Table 1 lists the defect formation energy, maximum shift of a host atom and outward shift of the neighbours of 9 tin vacancies. I calculated all values with r2SCAN in VASP 6.6.1.

\begin{tabular}{lrrrrr}
\hline
crystal & crystal structure & defect & defect formation energy (eV) & max. shift of a host atom (Å) & mean outward shift of neighbours (Å) \\
\hline
Zn2Sn3O8 & P6\_3mc & Sn vacancy, cell of 25 atoms & 10.41 & 0.580 & 0.111 \\
Rb2Sn2O3 & R-3m & Sn vacancy, cell of 27 atoms & 4.63 & 0.388 & 0.256 \\
Si5Sn & P2\_1/m & Sn vacancy, cell of 23 atoms & 3.64 & 0.518 & -0.395 \\
Si7Sn & P-43m & Sn vacancy, cell of 63 atoms & 3.42 & 0.270 & -0.270 \\
Si2Sn & P3m1 & Sn vacancy (site 1 of 4), cell of 35 atoms & 3.07 & 0.780 & -0.705 \\
Si5GeSn2 & Cmm2 & Sn vacancy, cell of 31 atoms & 2.55 & 0.620 & -0.388 \\
Ge5Sn & Cm & Sn vacancy (site 2 of 2), cell of 35 atoms & 2.54 & 0.605 & -0.425 \\
Sn & diamond & Sn vacancy, cell of 31 atoms & 2.39 & 0.539 & -0.539 \\
SiSn & Imm2 & Sn vacancy (site 1 of 3), cell of 29 atoms & 1.51 & 2.583 & -0.797 \\
\hline
\end{tabular}

On the whole, the outward shift of the neighbours rises with the defect formation energy: where the defect formation energy is higher, the outward shift of the neighbours is mostly larger too. I find a departure from this tendency in the Sn vacancy in Si2Sn and the Sn vacancy in Ge5Sn. The defect formation energy is 3.07 eV for the Sn vacancy in Si2Sn and 2.54 eV for the Sn vacancy in Ge5Sn, so it is higher for the Sn vacancy in Si2Sn, yet the outward shift of the neighbours of the Sn vacancy in Si2Sn, −0.705 Å, is smaller than the −0.425 Å of the Sn vacancy in Ge5Sn. The 5 crystals that contain silicon have a mean outward shift of the neighbours of −0.511 Å, compared with −0.149 Å for the remaining ones. The calculated outward shift of the neighbours is smallest for the Sn vacancy in SiSn, with −0.797 Å, and largest for the Sn vacancy in Rb2Sn2O3, with 0.256 Å. The reported defect energies apply to neutral defects and use the pure elements as the source and sink of atoms.